For 7 crystals that contain iron, the Debye temperature and Young's modulus were calculated with MACE-MPA-0 using MACE. The values are given below.

| crystal | elastic Debye temperature (K) | Young's modulus (GPa) |
|---|---|---|
| MnFePt2 (Pmmm) | 304.70 | 190 |
| Mn2Fe2CoNiPt2 (Pm) | 339.84 | 174 |
| Fe2TeSeS2 (Pm) | 406.25 | 157 |
| ZrAlFe4 (Pmma) | 431.65 | 175 |
| CrFeNi2 (P4mm) | 466.09 | 214 |
| Fe2SbAsS2 (P-1) | 482.29 | 216 |
| GaFe2B2 (Cmmm) | 586.08 | 257 |

Of all entries, GaFe2B2 has the highest Young's modulus, at 257 GPa, while Fe2TeSeS2 has the lowest Young's modulus, at 157 GPa. On the whole, Debye temperature increases along with Young's modulus: where the Young's modulus is higher, the Debye temperature is usually higher too. Exceptions exist, such as MnFePt2 compared with Fe2TeSeS2. The Young's modulus of MnFePt2 (190 GPa) is higher than that of Fe2TeSeS2 (157 GPa), but its Debye temperature (304.70 K) is lower than 406.25 K.